For 10 point defects in crystals that contain cadmium, the change in volume per atom and density of states near the Fermi level were computed with r2SCAN in VASP. The table shows them.

| crystal | crystal structure | defect | change in volume (%) | DOS within 0.4 eV of the Fermi level (states/eV per atom) |
|---|---|---|---|---|
| Be4CdAu3 | R3 | 25% Zn | 7.55 | 0.21 |
| Li2CdPd | Heusler | Sb-doped, cell of 32 atoms | 3.11 | 0.26 |
| CdO | rock salt | 3.7% As | 2.56 | 0.13 |
| Zn5Cd | P-6m2 | Al-doped, cell of 24 atoms | 0.70 | 0.27 |
| CdSn2Te2Se | P3m1 | Cl-doped, cell of 24 atoms | 0.51 | 0.20 |
| CdPd5Se | P4/mmm | 5% Pt | 0.05 | 0.34 |
| LiLaCdP2 | Pmmm | 16.7% Ga | -0.66 | 0.25 |
| MgCd4Ag5 | P4/mmm | 20% Pd | -1.96 | 0.28 |
| SrCd | CsCl type | 6.25% Zr | -3.03 | 0.70 |
| Cd | hcp | 6.25% Ag, +2% biaxial strain in the (0001) plane | -4.97 | 0.31 |

Be4CdAu3 with 25% Zn has the largest change in volume per atom in the table (7.55 %). The smallest change in volume per atom belongs to Cd with 6.25% Ag (-4.97 %). As a tendency, a larger change in volume per atom goes with a lower density of states near the Fermi level. Not every pair follows the tendency. Sb-doped Li2CdPd has a larger change in volume per atom than Cl-doped CdSn2Te2Se (3.11 % against 0.51 %), yet its density of states near the Fermi level of 0.26 states/eV per atom is higher than the 0.20 states/eV per atom of Cl-doped CdSn2Te2Se.